For 8 crystals that contain strontium the minimum direct gaps were computed with HSE06, using VASP, and the results are listed below. For the structures themselves, a relaxation with r2SCAN was done first, and these calculations start from it. The mean atomic mass in the table is not a calculated result. It follows directly from the formula.

```
crystal	minimum direct gap (eV)	mean atomic mass (u)
Sr2SiO4 (I4/mmm)	6.2	38.2
Sr2ZrTiO6 (I4/m)	4.2	41.0
Sr2TiSnO6 (Pmm2)	4.2	43.8
SrO (rock salt)	4.9	51.8
SrAl2B2Se7 (R32)	2.9	59.7
Sr3BiAs (Pm-3m)	0.2	109.4
BaSrSn (half-Heusler)	0.7	114.6
Cs5Sr2Bi3 (I4/mmm)	0.4	146.7
```

Crystals with a higher mean atomic mass tend to have a smaller minimum direct gap, though this is a tendency rather than a strict rule. SrO goes against this. Its mean atomic mass is higher than that of Sr2ZrTiO6 (51.8 u against 41.0 u), yet its minimum direct gap is larger (4.9 eV against 4.2 eV). Sr2SiO4 has the largest minimum direct gap, at 6.2 eV, while Sr3BiAs has the smallest, at 0.2 eV. The 4 crystals that contain oxygen have a mean minimum direct gap of 4.9 eV, while the rest average 1.1 eV.